**Exercise: distance to the site's neighbours and change in volume per atom of boron-doped crystals**

We consider 6 boron-doped crystals. For each of them, distance to the site's neighbours and change in volume per atom were calculated with LDA, using Quantum ESPRESSO.

| crystal | crystal structure | defect | mean distance to neighbours (Å) | change in volume (%) |
|---|---|---|---|---|
| TaWMo3P5 | P3m1 | B-doped, cell of 40 atoms | 2.377 | -1.1 |
| GeO2 | P4_2/mnm | B-doped, cell of 24 atoms | 1.962 | -0.1 |
| ZrVC2 | P4/mmm | B-doped, cell of 32 atoms | 2.244 | 0.5 |
| HfC | rock salt | B-doped, cell of 32 atoms | 2.328 | 0.6 |
| SiC | R3m | B-doped, cell of 40 atoms | 1.933 | 1.1 |
| Si2CO6 | C2 | B-doped, cell of 36 atoms | 1.444 | 1.6 |

Look at the column for the change in volume per atom. Its largest entry, 1.6 %, is that of B-doped Si2CO6. Its smallest entry, -1.1 %, is that of B-doped TaWMo3P5. The distance to the site's neighbours and the change in volume per atom are roughly opposed here. A larger distance to the site's neighbours generally comes with a smaller change in volume per atom. An example against the trend is B-doped HfC compared with B-doped GeO2. With 2.328 Å against 1.962 Å, B-doped HfC has the larger distance to the site's neighbours. Its change in volume per atom, however, is larger: 0.6 % against -0.1 %.